For 14 point defects in crystals that contain cadmium the defect formation energy and maximum gap near the Fermi level were computed with PBEsol, using VASP 6.6.1, and the results are listed below.

```
crystal       crystal structure                                                                                               defect  defect formation energy (eV)  max. gap near the Fermi level (eV)
Al2CdS4                  spinel                                                                    Cd interstitial, cell of 29 atoms                          3.30                               1.297
RbCdF3         cubic perovskite                                                                    Cd interstitial, cell of 41 atoms                          2.90                               1.883
Cd3HgS4                    P3m1                                                            S vacancy (site 3 of 4), cell of 31 atoms                          2.83                               0.958
Cd3Se2S                      Cm                                                            S vacancy (site 2 of 2), cell of 23 atoms                          2.69                               1.112
Cd10Se9S                     Cm                                                           Se vacancy (site 6 of 9), cell of 39 atoms                          2.62                               0.935
Cd6TeSe5                     R3                                                    Se-on-Cd antisite (site 3 of 4), cell of 24 atoms                          2.60                               0.709
Zn4Cd2Te3Se3               P3m1                                                           Zn vacancy (site 2 of 4), cell of 35 atoms                          2.30                               0.349
ZnCdTe2                     R3m  Cd-on-Te antisite (next to 3 Cd and 1 Zn), −3% biaxial strain in the (0001) plane, cell of 28 atoms                          1.97                               0.411
CdHg4S5                   I-4m2                                                            S vacancy (site 3 of 3), cell of 29 atoms                          1.85                               0.728
ZnCdSeS                    P3m1                                                                     H interstitial, cell of 37 atoms                          1.68                               0.551
Cd4Te2SeS                    Pm                                                                   Te-on-S antisite, cell of 32 atoms                          0.35                               0.217
Cd6Se5S                    P3m1                                                     S-on-Se antisite (site 3 of 5), cell of 36 atoms                         -0.11                               0.546
ZnCdSe2                   P-4m2                                                                  Zn-on-Cd antisite, cell of 32 atoms                         -0.19                               0.729
Zn2CdO3                      Cm                                                    Zn-on-Cd antisite (site 2 of 2), cell of 36 atoms                         -0.95                               0.217
```

Looking at the defect formation energy, the range runs from -0.95 eV for the Zn-on-Cd antisite in Zn2CdO3 up to 3.30 eV for the Cd interstitial in Al2CdS4. In most cases, a crystal whose maximum gap near the Fermi level is larger also has a defect formation energy that is higher. The Zn-on-Cd antisite in ZnCdSe2 and the Zn vacancy in Zn4Cd2Te3Se3 are a case where the trend breaks. Although the Zn-on-Cd antisite in ZnCdSe2 has the larger maximum gap near the Fermi level, at 0.729 eV versus 0.349 eV, its defect formation energy is lower, at -0.19 eV versus 2.30 eV. With maximum gaps near the Fermi level of 0.551 eV and 0.546 eV, the H interstitial in ZnCdSeS and the S-on-Se antisite in Cd6Se5S are very close in maximum gap near the Fermi level. Their defect formation energies, 1.68 eV and -0.11 eV, are not. For clarity, these are neutral defects, and the energies assume atoms are exchanged with the pure elements.